Listed here are 16 crystals that contain barium with their band gap and volume per atom, calculated at the PBE level using Quantum ESPRESSO. The mean atomic mass follows directly from the formula and does not depend on the calculations.

| crystal | band gap (eV) | mean atomic mass (u) | volume per atom (Å³) |
|---|---|---|---|
| Ba2LaTaO6 (Fm-3m) | 3.53 | 69.1 | 16.70 |
| BaSrZr2O6 (I4mm) | 3.27 | 50.3 | 14.89 |
| Ba6HfTiO10 (I-42m) | 2.87 | 67.2 | 18.76 |
| BaSrZrTiO6 (Pmmm) | 2.28 | 46.0 | 13.72 |
| BaLi4N2 (I4_1/amd) | 0.72 | 27.6 | 15.05 |
| Ba2Sn (Pnma) | 0.00 | 131.1 | 44.84 |
| Ba2NbSnO6 (Pmm2) | 0.00 | 58.2 | 14.99 |
| BaYFeCuO5 (P4mm) | 0.00 | 47.3 | 13.17 |
| BaCaNb2O6 (P4mm) | 0.00 | 45.9 | 13.67 |
| BaAsP (P6/mmm) | 0.00 | 81.1 | 27.03 |
| BaSrRu2O6 (Fm-3m) | 0.00 | 52.3 | 12.86 |
| BaAgAs (P6_3/mmc) | 0.00 | 106.7 | 28.29 |
| BaGaCuP2 (I-4m2) | 0.00 | 66.5 | 20.72 |
| BaAu4As2 (R-3m) | 0.00 | 153.6 | 22.66 |
| Ba3SiS (Pm-3m) | 0.00 | 94.4 | 42.19 |
| Ba2Ti2N3F3 (Cm) | 0.00 | 46.9 | 15.12 |

Where one crystal has a larger volume per atom than another, its mean atomic mass is in most cases higher too. The tendency does not hold for BaLi4N2 and BaSrRu2O6. The volume per atom is 15.05 Å³ for BaLi4N2 and 12.86 Å³ for BaSrRu2O6, so it is larger for BaLi4N2, whereas the mean atomic mass of BaLi4N2 (27.6 u) is lower than that of BaSrRu2O6 (52.3 u).

At 44.84 Å³, the volume per atom of Ba2Sn is the largest in the set. The smallest volume per atom belongs to BaSrRu2O6, with 12.86 Å³. The 8 crystals that contain oxygen have a mean volume per atom of 14.85 Å³, and the others one of 26.99 Å³.

Volumes calculated with PBE tend to be slightly larger than measured ones, so the densities come out slightly too low.